Here are 7 sheets that contain zinc. We calculated their minimum direct gap, ionisation energy, electron affinity and mean nearest-neighbour distance with PBE, using CP2K 2026.2.

| crystal | minimum direct gap (eV) | ionisation energy (eV) | electron affinity (eV) | mean nearest-neighbour distance (Å) |
|---|---|---|---|---|
| ZnCl2 | 4.447 | 7.96 | 3.5 | 2.4922 |
| ZnGeI4 | 2.114 | 5.97 | 4.2 | 2.9321 |
| ZnSnI4 | 1.792 | 5.64 | 4.0 | 2.9625 |
| ZnAl2S4 | 1.768 | 5.03 | 3.4 | 2.2710 |
| ZnAl2O4 | 1.763 | 4.84 | 3.1 | 1.8066 |
| Sc2ZnSe4 | 1.232 | 5.51 | 4.4 | 2.5590 |
| ZnAl2Se4 | 1.159 | 4.70 | 3.7 | 2.4197 |

Now compare the minimum direct gap with the ionisation energy. A larger minimum direct gap mostly comes with a higher ionisation energy. The trend isn't perfect. Compare ZnAl2S4 with Sc2ZnSe4. Minimum direct gap: 1.768 eV and 1.232 eV. Ionisation energy: 5.03 eV and 5.51 eV. So ZnAl2S4 has the larger minimum direct gap, but its ionisation energy is lower.